This table lists the distance to the site's neighbours, change in volume per atom and maximum gap near the Fermi level of 7 point defects in crystals that contain carbon. All values were calculated with PBEsol in VASP.

| crystal | crystal structure | defect | mean distance to neighbours (Å) | change in volume (%) | max. gap near the Fermi level (eV) |
|---|---|---|---|---|---|
| SnC | P6_3mc | 6.25% V, +0.8% biaxial strain in the (0001) plane | 2.02 | −0.90 | 0.7 |
| C | P6_3/mmc | N-doped, cell of 48 atoms | 1.56 | −0.30 | 2.8 |
| SiSnC2 | P-4m2 | 12.5% N | 2.06 | −0.49 | 0.3 |
| CsY2AsC | P4mm | N-doped, cell of 30 atoms | 2.39 | −1.25 | 0.3 |
| SiC | P6_3mc | 4.17% N | 1.91 | −0.47 | 1.2 |
| TiSiC2 | P3m1 | Sc-doped, cell of 36 atoms | 2.16 | 1.09 | 0.5 |
| TiSi6C7 | R3m | 5.56% Al | 2.00 | 0.79 | 0.6 |

For N-doped CsY2AsC the distance to the site's neighbours is 2.39 Å. No crystal in the table goes above that. For N-doped C it is 1.56 Å, and none goes below. A rough rule holds in this set. A larger distance to the site's neighbours tends to come with a smaller maximum gap near the Fermi level. Treat it as a tendency only. Not every pair follows the trend. For SnC with 6.25% V the distance to the site's neighbours is 2.02 Å and the maximum gap near the Fermi level is 0.7 eV. For TiSi6C7 with 5.56% Al they are 2.00 Å and 0.6 eV. So SnC with 6.25% V has the larger distance to the site's neighbours, but its maximum gap near the Fermi level is larger.